Selenium vacancies compared by gap between filled and empty levels, outward shift of the neighbours, maximum shift of a host atom and defect formation energy

The gap between filled and empty levels, outward shift of the neighbours, maximum shift of a host atom and defect formation energy of 13 selenium vacancies were calculated with VASP at the PBE+D3(BJ) level and are collected in the table.

```
crystal	crystal structure	defect	gap between filled and empty levels (eV)	mean outward shift of neighbours (Å)	max. shift of a host atom (Å)	defect formation energy (eV)
Mo2SeS3	P-3m1	Se vacancy, cell of 35 atoms	0.200	-0.03	0.04	2.65
WMo3Se8	Pmm2	Se vacancy (site 3 of 4), cell of 23 atoms	0.228	-0.05	0.06	3.16
WMoSe4	P-6m2	Se vacancy (next to 3 Mo), −1.6% biaxial strain in the (0001) plane, cell of 23 atoms	0.325	-0.05	0.06	2.94
W3MoSe8	P-6m2	Se vacancy (site 3 of 4), cell of 35 atoms	0.661	-0.08	0.09	3.16
W4Se3S5	P3m1	Se vacancy (site 3 of 3), cell of 35 atoms	0.806	-0.08	0.09	2.69
BiSb3Te3Se3	R3m	Se vacancy (site 2 of 3), cell of 29 atoms	0.067	-0.10	0.12	1.71
Bi3SbTe4Se2	R3m	Se vacancy (site 1 of 2), cell of 29 atoms	0.262	-0.13	0.15	1.67
Ga4TeSeS2	R3m	Se vacancy, cell of 31 atoms	0.000	-0.19	0.19	2.88
SnSe2	CdI2 type	Se vacancy, −1% biaxial strain in the (0001) plane, cell of 26 atoms	0.000	0.22	0.23	1.30
Al4TeSe2S	P3m1	Se vacancy (site 1 of 2), cell of 31 atoms	0.137	-0.23	0.23	3.50
HfSeS	P3m1	Se vacancy, cell of 26 atoms	0.000	0.30	0.30	3.44
HfSn2Se6	C2/m	Se vacancy (next to 1 Hf and 2 Sn), cell of 26 atoms	0.000	0.27	0.34	1.54
Sn4Se3S5	Pm	Se vacancy (site 1 of 3), cell of 23 atoms	0.154	0.02	0.62	1.39
```

On the whole, the maximum shift of a host atom is smaller where the gap between filled and empty levels is larger. One exception is the Se vacancy in Sn4Se3S5, whose gap between filled and empty levels of 0.154 eV is larger than the 0.000 eV of the Se vacancy in Ga4TeSeS2, whilst its maximum shift of a host atom, 0.62 Å, is larger than 0.19 Å. Averaged over the 4 crystals that contain tungsten, the gap between filled and empty levels is 0.505 eV. For the others it is 0.091 eV. Defect energies refer to neutral defects, with atoms exchanged with the pure elements.